Computed Fermi velocities for a set of crystals of space group P3m1

The following table reports calculated Fermi velocities for 7 crystals of space group P3m1. The calculations were made with LDA, and PySCF was used throughout. Before these calculations, the structures were relaxed with a different method, PBE. The mean atomic mass given in the table is determined by the composition alone and does not derive from the calculations.

| crystal | mean Fermi velocity (×10⁵ m/s) | mean atomic mass (u) |
|---|---|---|
| GaBBi2 | 4.5 | 124.6 |
| PdPtBiSb | 6.9 | 158.1 |
| GeSn2Pb | 4.1 | 129.3 |
| LaCuO2 | 1.7 | 58.6 |
| CdHgAsCl | 3.1 | 105.8 |
| SiSn2Pb | 4.3 | 118.2 |
| SiSn2C | 3.7 | 69.4 |

Taken as a whole, the table shows a higher Fermi velocity for crystals whose mean atomic mass is higher. An exception is found in GeSn2Pb and GaBBi2. The mean atomic mass of GeSn2Pb is higher (129.3 u against 124.6 u), but its Fermi velocity, at 4.1 ×10⁵ m/s, is lower than that of GaBBi2, at 4.5 ×10⁵ m/s. At the upper end of the range in Fermi velocity stands PdPtBiSb, with 6.9 ×10⁵ m/s. At the lower end stands LaCuO2, with 1.7 ×10⁵ m/s.